# Values of substitution energy and maximum atomic spin moment calculated for vanadium-doped crystals

Calculations with PBEsol, carried out in VASP, provided the substitution energy and maximum atomic spin moment of the 18 vanadium-doped crystals given in the table.

```
crystal    crystal structure                     defect  substitution energy (eV)  max. spin moment of an atom (μB)
BaSrCr2O6              Fm-3m  V-doped, cell of 40 atoms                      -2.3                             1.754
GeO2                  P3_121  V-doped, cell of 27 atoms                      -1.4                             0.865
CoMoSi          half-Heusler  V-doped, cell of 24 atoms                      -1.1                             0.298
CrIr3             Cu3Au type  V-doped, cell of 32 atoms                      -1.0                             1.666
MgMnS3                   R-3  V-doped, cell of 30 atoms                      -0.6                             2.658
K3Mo2IO7            P6_3/mmc  V-doped, cell of 26 atoms                       0.7                             0.245
SiGeO4                  Cmmm  V-doped, cell of 24 atoms                       1.2                             0.977
Sr2TiMnO6             P4/mmm  V-doped, cell of 40 atoms                       1.3                             2.860
Li2WO4                spinel  V-doped, cell of 28 atoms                       1.6                             0.179
TiPtSn          half-Heusler  V-doped, cell of 24 atoms                       1.8                             1.295
Ti2MnNiO6                 R3  V-doped, cell of 40 atoms                       1.9                             4.219
TiSiO4                 F-43m  V-doped, cell of 24 atoms                       1.9                             0.708
Ti4Bi2O11               C2/m  V-doped, cell of 34 atoms                       2.3                             0.757
Li2ZrWO6                  R3  V-doped, cell of 40 atoms                       2.3                             0.190
RbKTiCl6               F-43m  V-doped, cell of 36 atoms                       2.4                             0.991
Al2SiO5                  P-1  V-doped, cell of 32 atoms                       2.4                             0.917
HfTi3O8                 C222  V-doped, cell of 36 atoms                       2.6                             0.896
Zr3GeO8                I-42m  V-doped, cell of 24 atoms                       4.9                             1.025
```

The substitution energy is highest for V-doped Zr3GeO8 (4.9 eV) and lowest for V-doped BaSrCr2O6 (-2.3 eV). Within this set, the maximum atomic spin moments and substitution energies show no evident correlation.